Results for crystals of space group P-4m2 that contain nitrogen: mean nearest-neighbour distance, elastic constant C33 and band gap

The following table gives calculated values of the mean nearest-neighbour distance, elastic constant C33 and band gap for 8 crystals of space group P-4m2 that contain nitrogen. All calculations were carried out with r2SCAN in VASP 6.6.1.

```
crystal	mean nearest-neighbour distance (Å)	C33 (GPa)	band gap (eV)
GaBN2	1.7085	526	3.6
AlInB2N4	1.7374	483	2.2
Al2GaInN4	1.9402	259	2.2
Sc2AlInN4	2.0463	178	2.2
KMgScN2	2.3043	70	1.9
CsYCdN2	2.5152	64	0.4
KYCdN2	2.4634	60	0.4
In2AsN	2.3340	108	0.0
```

The highest elastic constant C33 in the table was that of GaBN2, 526 GPa, and the lowest was that of KYCdN2, 60 GPa. As a tendency, the elastic constant C33 decreased across the table as the mean nearest-neighbour distance increased. One exception was CsYCdN2: its mean nearest-neighbour distance was larger than that of KYCdN2 (2.5152 Å against 2.4634 Å), yet its elastic constant C33, 64 GPa, was higher than the 60 GPa of KYCdN2.